The values in the table below are the maximum atomic spin moments of 11 crystals of space group Fm-3m that contain oxygen, calculated with HSE06 using the unnamed plane-wave code. Before these calculations, the structures were relaxed with PBE. The mean atomic mass is listed only for reference, since it follows from the formula rather than from the calculations.

```
crystal,mean atomic mass (u),max. spin moment of an atom (μB)
Ba2NbRuO6,56,0.67
Lu2ZrCoO6,60,0.75
Ce2ZrZnO6,53,0.98
Ba2RuSnO6,59,1.21
BaCaRu2O6,48,1.27
Ce2ZrNiO6,53,1.69
La2CoSnO6,55,2.61
La2TiCoO6,48,2.64
La2HfCoO6,61,2.65
La2ZrCoO6,52,2.66
MnHg2ReO6,74,3.91
```

Between the mean atomic mass and the maximum atomic spin moment I can see no clear relation in this table.